Values of volume per atom and formation energy in crystals that contain cadmium

For 15 crystals that contain cadmium, the volume per atom and formation energy were calculated with r2SCAN in VASP and are given below.

```
crystal        structure  volume per atom (Å³)  formation energy (eV/atom)
Mg3Zn2CdO6            Pm                 12.51                       -2.18
MgCd3Co2O6          P31m                 14.00                       -1.40
ZnCdO2                Cm                 14.03                       -1.38
MgCd2O3               Cm                 14.82                       -1.73
Zn2CdSeS2          I-4m2                 22.48                       -0.86
ZnCd2SeS2          I-4m2                 24.38                       -0.81
CdSnSe2             R-3m                 25.23                       -0.52
CdHg3As8            C222                 25.94                       -0.02
ZnCd5Se3S3          P3m1                 26.13                       -0.77
ZnCd5Te6            C2/m                 28.55                       -0.37
CdSb                Pbca                 29.41                       -0.10
Cs2Cd2Br3Cl3        R-3m                 31.57                       -1.67
MnCdTe2               Cm                 33.43                       -0.58
Cd2Hg3Te4Se           C2                 34.13                       -0.36
In8CdHgSb8Se2         Cm                 34.22                       -0.28
```

The formation energy follows the volume per atom in most cases: a larger volume per atom, a higher formation energy. The trend does not hold for Cs2Cd2Br3Cl3 compared with CdSnSe2. With a volume per atom of 31.57 Å³ against 25.23 Å³, Cs2Cd2Br3Cl3 still has the lower formation energy, -1.67 eV/atom against -0.52 eV/atom. MnCdTe2 and CdHg3As8 also depart from the trend. The volume per atom of MnCdTe2 is larger, 33.43 Å³ compared with 25.94 Å³, but its formation energy of -0.58 eV/atom is lower than the -0.02 eV/atom of CdHg3As8.

Calculations of this kind say nothing about synthesisability. Some of the crystals listed are known only on paper.